## Volumes per atom for a set of crystals that contain sulfur

The table lists the volumes per atom of 11 crystals that contain sulfur, calculated with PBEsol in SIESTA 5.4.2. The column of mean atomic mass is derived from the formula of each crystal rather than calculated.

```
crystal    structure  volume per atom (Å³)  mean atomic mass (u)
LiS         P6_3/mmc                16.119                 19.50
Zn3Te2S       I4/mmm                21.166                 80.57
Zn4Se3S        P-43m                22.171                 66.31
Ta5NbS4O4         Pm                16.276                 84.99
LaFePS        P4/nmm                17.857                 64.45
SnPbSeS          R3m                26.439                109.24
ScPb2BiS6      Fm-3m                25.572                 86.07
InS           I4/mcm                24.429                 73.44
Cd2HgS3        I-4m2                25.158                 86.93
Sn3Te2S       I4/mmm                29.282                107.23
TiS2           Fd-3m                18.651                 37.33
```

The volume per atom and the mean atomic mass tend to increase together: crystals with a larger volume per atom mostly have a higher mean atomic mass. This does not hold for Zn4Se3S and Ta5NbS4O4: Zn4Se3S has the larger volume per atom of the two, 22.171 Å³ compared with 16.276 Å³, while its mean atomic mass of 66.31 u is lower than the 84.99 u of Ta5NbS4O4.